# Crystals of space group Cmmm: density and volume per atom

The table below lists the density and volume per atom of 8 crystals of space group Cmmm, as calculated with rSCAN in VASP. Unlike the other columns, the mean atomic mass is not calculated but obtained from the formula of each crystal.

```json
[
  {"crystal": "TaGe", "mean atomic mass (u)": 126.8, "density (g/cm³)": 10.88, "volume per atom (Å³)": 19.344},
  {"crystal": "YNiRh4", "mean atomic mass (u)": 93.2, "density (g/cm³)": 9.72, "volume per atom (Å³)": 15.917},
  {"crystal": "YNi2Rh3", "mean atomic mass (u)": 85.8, "density (g/cm³)": 9.35, "volume per atom (Å³)": 15.250},
  {"crystal": "In3Ni2Pd", "mean atomic mass (u)": 94.7, "density (g/cm³)": 8.66, "volume per atom (Å³)": 18.159},
  {"crystal": "HfSnO4", "mean atomic mass (u)": 60.2, "density (g/cm³)": 8.18, "volume per atom (Å³)": 12.221},
  {"crystal": "ScAlIn2N4", "mean atomic mass (u)": 44.7, "density (g/cm³)": 6.57, "volume per atom (Å³)": 11.306},
  {"crystal": "HfSnSe4", "mean atomic mass (u)": 102.2, "density (g/cm³)": 6.38, "volume per atom (Å³)": 26.602},
  {"crystal": "HfSi3O8", "mean atomic mass (u)": 32.6, "density (g/cm³)": 6.09, "volume per atom (Å³)": 8.882}
]
```

Among these crystals, HfSnSe4 has the largest volume per atom and HfSi3O8 the smallest. A general tendency may be observed here: the larger the volume per atom, the higher, as a rule, the mean atomic mass. Consider, as a counterexample, HfSnSe4 and TaGe. The volume per atom is 26.602 Å³ for HfSnSe4 and 19.344 Å³ for TaGe, whereas the mean atomic mass is 102.2 u and 126.8 u, so the mean atomic mass of HfSnSe4 is lower despite its larger volume per atom.